Films that contain oxygen: minimum direct gap, ionisation energy and electron affinity

The table lists the minimum direct gap, ionisation energy and electron affinity of 15 films that contain oxygen, calculated with PBE in CP2K. Before these calculations, the structures had been relaxed with a different method, r2SCAN.

<table>
<tr><th>crystal</th><th>crystal structure</th><th>film</th><th>minimum direct gap (eV)</th><th>ionisation energy (eV)</th><th>electron affinity (eV)</th></tr>
<tr><td>NbAlO4(010)</td><td>Pbcn</td><td>5.6 Å</td><td>3.98</td><td>7.445</td><td>3.56</td></tr>
<tr><td>TiSiO4(100)</td><td>C2/m</td><td>13.3 Å</td><td>1.66</td><td>5.801</td><td>4.39</td></tr>
<tr><td>NbSi2BiO8(100)</td><td>I-4m2</td><td>10.2 Å</td><td>1.74</td><td>6.619</td><td>4.87</td></tr>
<tr><td>KSrCO3F(11-20)</td><td>P-6m2</td><td>5.2 Å</td><td>3.46</td><td>5.167</td><td>1.71</td></tr>
<tr><td>LuGaO3(11-20)</td><td>R3c</td><td>8.1 Å</td><td>2.55</td><td>6.388</td><td>3.84</td></tr>
<tr><td>ZrGeO4(010)</td><td>Cmmm</td><td>13.4 Å</td><td>1.17</td><td>7.381</td><td>6.22</td></tr>
<tr><td>LaSO(110)</td><td>Cmce</td><td>8.0 Å</td><td>2.00</td><td>3.613</td><td>1.72</td></tr>
<tr><td>SiO2(110)</td><td>C222_1</td><td>8.8 Å</td><td>2.71</td><td>7.034</td><td>4.32</td></tr>
<tr><td>Ta2O5(010)</td><td>Cmmm</td><td>13.1 Å</td><td>2.06</td><td>5.535</td><td>4.58</td></tr>
<tr><td>ZrHfO4(010)</td><td>Pmmn</td><td>5.3 Å</td><td>2.52</td><td>4.778</td><td>2.26</td></tr>
<tr><td>Li2SiO3(110)</td><td>Cmc2_1</td><td>13.7 Å</td><td>4.74</td><td>6.921</td><td>2.38</td></tr>
<tr><td>Al2O3(11-20)</td><td>R3m</td><td>7.5 Å</td><td>3.43</td><td>6.563</td><td>3.27</td></tr>
<tr><td>NaHO(010)</td><td>P2_1/m</td><td>8.4 Å</td><td>2.67</td><td>4.091</td><td>1.45</td></tr>
<tr><td>In2O3(0001)</td><td>R-3c</td><td>4.9 Å</td><td>1.19</td><td>5.594</td><td>4.40</td></tr>
<tr><td>SnO2(001)</td><td>Pbcn</td><td>13.1 Å</td><td>0.54</td><td>7.098</td><td>6.56</td></tr>
</table>

In most of the table, where the minimum direct gap is larger, the electron affinity is smaller. SiO2(110) and LaSO(110) run against this tendency. Although the minimum direct gap of SiO2(110) is larger, 2.71 eV as against 2.00 eV, its electron affinity (4.32 eV) is larger than that of LaSO(110) (1.72 eV).

SiO2(110) and NaHO(010) have nearly the same minimum direct gap (2.71 eV and 2.67 eV) but clearly different electron affinities (4.32 eV and 1.45 eV). The electron affinity is largest for SnO2(001) (6.56 eV) and smallest for NaHO(010) (1.45 eV).